## Elastic constant C33 and Young's modulus across crystals of space group P-3m1

The table lists the elastic constant C33 and Young's modulus of 18 crystals of space group P-3m1, calculated with WC in SIESTA.

```
crystal,C33 (GPa),Young's modulus (GPa)
CsLi3S2,8.6,11
CaMg2N2,162.8,181
Sn3Te2S,72.2,78
CaMg2As2,87.9,92
Mg3SeO2,175.7,129
Sr3ZrTi2O9,302.6,273
HgPb2Te3,63.9,35
YIn2N3,313.6,246
KTiS2,147.3,98
CdPb2Te3,63.8,52
GeSn,101.3,57
Mg3SO2,240.8,192
CuPtSn2,185.9,95
CaMg2Sb2,68.2,68
CaMg2Bi2,61.8,61
ScInCu2O4,357.2,97
Cd2PbSe2S,104.5,81
Pb3Te2S,69.7,72
```

Broadly, a higher Young's modulus goes with a higher elastic constant C33 in this set. Despite a Young's modulus of 181 GPa, higher than the 97 GPa of ScInCu2O4, CaMg2N2 has an elastic constant C33 of 162.8 GPa, which is lower than the 357.2 GPa of ScInCu2O4. Another exception is Pb3Te2S. Compared with GeSn, it has a higher Young's modulus, 72 GPa against 57 GPa, yet an elastic constant C33 that is lower, 69.7 GPa against 101.3 GPa. For KTiS2 and ScInCu2O4, the Young's modulus barely differs (98 GPa, 97 GPa), while the elastic constant C33 does (147.3 GPa, 357.2 GPa).